# Table of Young's modulus, maximum zone-centre phonon frequency without LO shift, elastic constant C13 and mean nearest-neighbour distance for crystals of space group R-3m

For 11 crystals of space group R-3m, Young's modulus, maximum zone-centre phonon frequency without LO shift, elastic constant C13 and mean nearest-neighbour distance were computed at the SevenNet-0 level with SevenNet, as listed below.

```
crystal	Young's modulus (GPa)	max. phonon at Γ, no LO shift (cm⁻¹)	C13 (GPa)	mean nearest-neighbour distance (Å)
TaNb4N5	120.2	601	213	2.1830
Hf3WC4	308.0	656	208	2.2667
TiCo2RuSi4	139.7	390	142	2.4082
Hf5Al2C3	162.4	587	113	2.4153
Fe3Co3S8	90.7	378	109	2.1801
Zn2Al3InO8	197.9	666	100	1.9672
ScHgF4	32.5	467	54	2.2032
GdScTe2	61.0	200	52	2.9768
Al4Cd	34.7	262	45	2.8519
LiTlF4	38.4	437	38	2.0940
Rb2ZnSeSO6	20.9	906	19	1.9374
```

TaNb4N5 has the highest elastic constant C13 in the table, 213 GPa, and Rb2ZnSeSO6 the lowest, 19 GPa. Crystals with a higher Young's modulus mostly have a higher elastic constant C13 as well. Compare Zn2Al3InO8 with TaNb4N5: Young's modulus 197.9 GPa and 120.2 GPa, elastic constant C13 100 GPa and 213 GPa. Here the higher Young's modulus comes with the lower elastic constant C13.